## Point defects in crystals that contain niobium compared by change in volume per atom and distance to the site's neighbours

With PBE+D3(BJ) in GPAW, we calculate the change in volume per atom and distance to the site's neighbours of 10 point defects in crystals that contain niobium and list them below.

```
crystal	crystal structure	defect	change in volume (%)	mean distance to neighbours (Å)
NbWS4	P-6m2	6.25% Sb	1.9	2.926
TaNbS4	P6_3/mmc	12.5% As	1.6	2.677
TaNbSe2S2	P3m1	25% Br	1.1	2.648
NbMo3SeS7	P3m1	Sb-doped, cell of 36 atoms	1.1	2.940
NbWSe2S2	P-6m2	12.5% Br	0.4	2.644
NbCl4	C2/m	S-doped, cell of 30 atoms	0.2	2.349
NbMoSeS3	P3m1	P-doped, cell of 24 atoms	0.0	2.428
NbW3Se8	Pmm2	Mo-doped, cell of 24 atoms	-0.1	2.537
TiNbSn2S8	P3m1	12.5% As	-0.7	2.632
NbWTe2Se2	P3m1	Cl-doped, cell of 36 atoms	-1.3	2.490
```

We find the largest distance to the site's neighbours for Sb-doped NbMo3SeS7, at 2.940 Å, and the smallest distance to the site's neighbours for S-doped NbCl4, at 2.349 Å. On the whole, the crystals with the larger change in volume per atom also have the larger distance to the site's neighbours. The tendency fails for S-doped NbCl4 against TiNbSn2S8 with 12.5% As: the change in volume per atom of S-doped NbCl4 is larger (0.2 % versus −0.7 %), and still its distance to the site's neighbours is smaller (2.349 Å versus 2.632 Å).